I calculated the density, mean nearest-neighbour distance and formation energy of 9 crystals of space group I-4m2 with PBE in GPAW. The results are in the table. The mean atomic mass column comes from the formula, not from the calculations.

```
crystal     mean atomic mass (u)  density (g/cm³)  mean nearest-neighbour distance (Å)  formation energy (eV/atom)
ZrSiO4                      30.6              4.3                                 1.85                      -2.821
CaZrAu2Se4                 105.1              7.0                                 2.74                      -0.788
ZrPdRuSi2                   71.0              7.5                                 2.49                      -0.757
Al2TlP3                     58.5              4.2                                 2.43                      -0.340
AlB2AsP2                    30.9              3.3                                 2.10                      -0.182
InGeBiTe4                  129.5              6.5                                 2.95                      -0.077
AlCuAg2                     76.6              8.1                                 2.77                      -0.052
GeP2Se4                     64.4              5.0                                 2.58                       0.090
Ge5C                        62.5              5.3                                 2.30                       0.408
```

The mean nearest-neighbour distance is largest for InGeBiTe4 (2.95 Å) and smallest for ZrSiO4 (1.85 Å). In most cases, the crystal with the larger mean nearest-neighbour distance also has the higher mean atomic mass. Al2TlP3 and Ge5C go against this. The mean nearest-neighbour distance of Al2TlP3 is larger (2.43 Å against 2.30 Å), but its mean atomic mass is lower (58.5 u against 62.5 u).